# Point defects in crystals that contain hafnium: change in volume per atom and distance to the site's neighbours

Below are calculated values of change in volume per atom and distance to the site's neighbours for 15 point defects in crystals that contain hafnium. The calculations used MACE-MPA-0 in MACE.

```json
[
  {"crystal": "Sr3HfTi2O9", "crystal structure": "P-3m1", "defect": "Ni-doped, cell of 30 atoms", "change in volume (%)": -0.99, "mean distance to neighbours (Å)": 1.9627},
  {"crystal": "HfSnO4", "crystal structure": "Cmmm", "defect": "Sb-doped, +3% biaxial strain in the (001) plane, cell of 24 atoms", "change in volume (%)": 0.01, "mean distance to neighbours (Å)": 2.0636},
  {"crystal": "HfTi3N2", "crystal structure": "Amm2", "defect": "O-doped, cell of 24 atoms", "change in volume (%)": 0.28, "mean distance to neighbours (Å)": 2.1348},
  {"crystal": "HfTi5N6", "crystal structure": "C2/m", "defect": "C-doped, cell of 24 atoms", "change in volume (%)": 0.36, "mean distance to neighbours (Å)": 2.1526},
  {"crystal": "Hf2SiSnO8", "crystal structure": "I-4m2", "defect": "Bi-doped, cell of 24 atoms", "change in volume (%)": 3.64, "mean distance to neighbours (Å)": 2.2022},
  {"crystal": "ZrHf2TiN4", "crystal structure": "Pmmm", "defect": "25% C", "change in volume (%)": 1.07, "mean distance to neighbours (Å)": 2.2350},
  {"crystal": "HfNbCN", "crystal structure": "R3m", "defect": "Mo-doped, cell of 28 atoms", "change in volume (%)": -0.76, "mean distance to neighbours (Å)": 2.2581},
  {"crystal": "HfTaNb4N6", "crystal structure": "Amm2", "defect": "O-doped, cell of 24 atoms", "change in volume (%)": 0.21, "mean distance to neighbours (Å)": 2.2856},
  {"crystal": "Hf2InC", "crystal structure": "P6_3/mmc", "defect": "25% B", "change in volume (%)": 1.45, "mean distance to neighbours (Å)": 2.3194},
  {"crystal": "HfTiC2", "crystal structure": "R-3m", "defect": "O-doped, cell of 28 atoms", "change in volume (%)": -0.10, "mean distance to neighbours (Å)": 2.3220},
  {"crystal": "Zr2HfCN2", "crystal structure": "P-3m1", "defect": "B-doped, cell of 24 atoms", "change in volume (%)": 1.09, "mean distance to neighbours (Å)": 2.3361},
  {"crystal": "Hf4C3N", "crystal structure": "R-3m", "defect": "B-doped, cell of 32 atoms", "change in volume (%)": 0.98, "mean distance to neighbours (Å)": 2.3400},
  {"crystal": "HfC", "crystal structure": "rock salt", "defect": "Sc-doped, cell of 32 atoms", "change in volume (%)": 0.30, "mean distance to neighbours (Å)": 2.3510},
  {"crystal": "HfFe2", "crystal structure": "cubic Laves", "defect": "25% Ta", "change in volume (%)": -1.57, "mean distance to neighbours (Å)": 2.9064},
  {"crystal": "HfPtSi", "crystal structure": "Pnma", "defect": "Ti-doped, cell of 24 atoms", "change in volume (%)": -0.91, "mean distance to neighbours (Å)": 3.0224}
]
```

The change in volume per atom ranges from -1.57 % for HfFe2 with 25% Ta to 3.64 % for Bi-doped Hf2SiSnO8. No clear link between distance to the site's neighbours and change in volume per atom appears here. A similar distance to the site's neighbours does not mean a similar change in volume per atom. Bi-doped Hf2SiSnO8 has 2.2022 Å and 3.64 %, while ZrHf2TiN4 with 25% C has 2.2350 Å and 1.07 %.